**Results for crystals with the zinc-blende structure: minimum direct gaps**

We calculated minimum direct gaps for 6 crystals with the zinc-blende structure with HSE06@PBE in GPAW, and the results are collected in the table below. The crystal structures had been relaxed beforehand with LDA. The mean atomic mass in the table is not a calculated result. It follows directly from the formula.

```
crystal  minimum direct gap (eV)  mean atomic mass (u)
BAs                         4.12                  42.9
BSb                         3.69                  66.3
BN                         10.72                  12.4
BP                          4.36                  20.9
SiC                         5.79                  20.0
AlAs                        2.94                  51.0
```

BN comes out on top for minimum direct gap with 10.72 eV, while AlAs sits at the bottom with 2.94 eV. In most cases a larger minimum direct gap goes along with a lower mean atomic mass. BSb and AlAs are a case where it does not hold. BSb has 3.69 eV for minimum direct gap and AlAs has 2.94 eV, yet the mean atomic mass of BSb is higher, at 66.3 u against 51.0 u. Moving down the group along BN 10.72 eV, BP 4.36 eV, BAs 4.12 eV, BSb 3.69 eV, each step gives a smaller value for the minimum direct gap.